The band gap, formation energy and effective electron mass of 8 crystals that contain zirconium were calculated with PBE. The program was CP2K 2026.2. The results are in the table. The mean atomic mass does not come from the calculations. It is found from the formula alone.

| crystal | structure | band gap (eV) | formation energy (eV/atom) | mean atomic mass (u) | electron mass (mₑ) |
|---|---|---|---|---|---|
| LaY3Zr4O14 | R-3m | 3.2 | -3.476 | 45.20 | 0.739 |
| Ba2SrZrSn2O9 | P3m1 | 2.3 | -2.478 | 55.66 | 0.305 |
| ZrTiO4 | P2_1 | 2.6 | -3.180 | 33.85 | 3.551 |
| Ca4Zr4S7O5 | P1 | 2.0 | -2.324 | 41.48 | 2.064 |
| ZrHf2Pb3O9 | P-3m1 | 2.3 | -2.518 | 80.92 | 0.272 |
| Zr2HfSiO8 | Cmm2 | 2.5 | -3.118 | 43.08 | 0.946 |
| ZrC | R3m | 0.6 | -0.368 | 51.62 | 0.425 |
| LiZr2AlO6 | Pmm2 | 2.2 | -2.805 | 31.24 | 0.543 |

The mean atomic mass and the effective electron mass mostly move in opposite ways. A crystal with a higher mean atomic mass usually has a smaller effective electron mass. The trend has exceptions. One is Ca4Zr4S7O5. Its mean atomic mass is 41.48 u, above the 31.24 u of LiZr2AlO6. But its effective electron mass, 2.064 mₑ, is larger than the 0.543 mₑ of LiZr2AlO6. The effective electron mass ranges from 0.272 mₑ for ZrHf2Pb3O9 to 3.551 mₑ for ZrTiO4.